For 7 crystals of space group I-4m2, the table gives the maximum atomic spin moments calculated with WC in FLEUR MaX-R8.1. Before these calculations, all structures were relaxed with PBE. Mean atomic masses in the table follow from the formulas and are not results of the calculations.

```
crystal,max. spin moment of an atom (μB),mean atomic mass (u)
CeGd2O3,6.893,83.8
SmGa3Pd,5.597,93.2
SmGa3Pt,5.589,110.9
MnSe,4.070,67.0
MnCuSb,3.952,80.1
FeCoB2,1.590,34.1
FeNiB2,1.093,34.0
```

- The largest maximum atomic spin moment in the table belongs to CeGd2O3 (6.893 μB), the smallest to FeNiB2 (1.093 μB).
- Crystals with a higher mean atomic mass mostly have a larger maximum atomic spin moment as well.
- One exception is SmGa3Pt: its mean atomic mass is higher than that of CeGd2O3 (110.9 u against 83.8 u), yet its maximum atomic spin moment is smaller (5.589 μB against 6.893 μB).